Table of net spin moments per atom for crystals of three elements

Calculations with RPBE in Quantum ESPRESSO yield the net spin moments per atom of 21 crystals of three elements, which the table collects. Before these calculations, the structures were relaxed with PBE. Only the mean atomic mass comes from the formula. It is not an outcome of the calculations.

| crystal | mean atomic mass (u) | net moment per atom (μB) |
|---|---|---|
| MnCdSe2 (R-3m) | 81.32 | 0.0 |
| Fe2CoPd (P4/mmm) | 69.26 | 1.9 |
| LiIrF6 (R-3) | 39.14 | 0.2 |
| TiVO4 (I-4m2) | 27.13 | 0.2 |
| CoNiCu2 (P4mm) | 61.18 | 0.5 |
| Fe3Co2Ni (P4/mmm) | 57.35 | 2.1 |
| Mn2ZnCd (P4/mmm) | 71.92 | 1.6 |
| TiFeO3 (R-3) | 30.34 | 0.8 |
| HgRu3C (Pm-3m) | 103.16 | 0.1 |
| Mn2ZnAu (P4/mmm) | 93.06 | 1.9 |
| Mn2ZnAg (P4/mmm) | 70.78 | 1.8 |
| Mn2ZnPd (P4/mmm) | 70.42 | 2.0 |
| Mn2Co3Pt3 (P-4m2) | 108.99 | 1.5 |
| Mn2ZnCu (P4/mmm) | 59.70 | 1.8 |
| Fe3Co2Pd (P4/mmm) | 65.30 | 2.1 |
| MnAgP (P-62m) | 64.59 | 1.5 |
| CrAuS2 (P-3m1) | 78.27 | 0.8 |
| MnCdTe2 (R-3m) | 105.64 | 0.0 |
| RuBC (P-6m2) | 41.30 | 0.3 |
| CoBC (P-6m2) | 27.25 | 0.6 |
| TiVO4 (Imm2) | 27.13 | 0.2 |

The table shows no clear relation between mean atomic mass and net spin moment per atom. Among the crystals, 3 contain palladium. Their net spin moments per atom average 2.0 μB, those of the others 0.9 μB.